## Ionisation energy and minimum direct gap computed for a set of films with (110) faces

Below are the ionisation energy and minimum direct gap of 6 films with (110) faces. They were calculated with GPAW, using WC. The geometries had been relaxed with a different method, HSE06, prior to these calculations.

```
crystal       crystal structure    film  ionisation energy (eV)  minimum direct gap (eV)
Ga2GeTe(110)              I-42d  12.6 Å                     4.5                     0.66
SiN2(110)                  Pa-3   4.7 Å                     5.1                     0.44
GaAlAs2(110)              I-42d  14.0 Å                     5.1                     1.24
ZnBeTe2(110)              I-42d   8.3 Å                     5.3                     2.38
AlInP2(110)               I-42d   6.0 Å                     5.4                     0.72
SrGeF6(110)               Fm-3m   8.9 Å                     7.4                     4.35
```

- Crystals with a higher ionisation energy mostly had a larger minimum direct gap as well.
- Against this tendency, the minimum direct gap of SiN2(110) (0.44 eV) was smaller than that of Ga2GeTe(110) (0.66 eV), even though its ionisation energy was higher (5.1 eV against 4.5 eV).
- The calculated minimum direct gap was largest for SrGeF6(110) (4.35 eV) and smallest for SiN2(110) (0.44 eV).